## Numerical experiment: maximum gap near the Fermi level and maximum shift of a host atom of oxygen interstitials in crystals that contain tellurium

PBEsol calculations in the unnamed code supplied the maximum gap near the Fermi level and maximum shift of a host atom of the 7 oxygen interstitials in crystals that contain tellurium in the following table.

\begin{tabular}{lrrrr}
\hline
crystal & crystal structure & defect & max. gap near the Fermi level (eV) & max. shift of a host atom (Å) \\
\hline
Cd2TeSe & Cm & O interstitial, cell of 25 atoms & 0.42 & 0.84 \\
Fe2TeSO8F2 & C2 & O interstitial, cell of 29 atoms & 0.65 & 1.11 \\
MgTe & NiAs type & O interstitial, cell of 49 atoms & 1.14 & 0.86 \\
GeSn4Te5 & R-3m & O interstitial, cell of 31 atoms & 0.25 & 0.53 \\
Zn3Te2Se & P3m1 & O interstitial, cell of 37 atoms & 0.67 & 0.56 \\
Pb3Te2S & I4/mmm & O interstitial, cell of 31 atoms & 0.56 & 0.54 \\
Te11Se & C2 & O interstitial, cell of 37 atoms & 0.26 & 0.43 \\
\hline
\end{tabular}

Sorting the table by maximum shift of a host atom shows the maximum gap near the Fermi level increasing for the most part. An exception is the O interstitial in Cd2TeSe: its maximum shift of a host atom is larger than that of the O interstitial in Zn3Te2Se (0.84 Å against 0.56 Å), yet its maximum gap near the Fermi level is smaller (0.42 eV against 0.67 eV). The largest maximum gap near the Fermi level belongs to the O interstitial in MgTe (1.14 eV) and the smallest to the O interstitial in GeSn4Te5 (0.25 eV).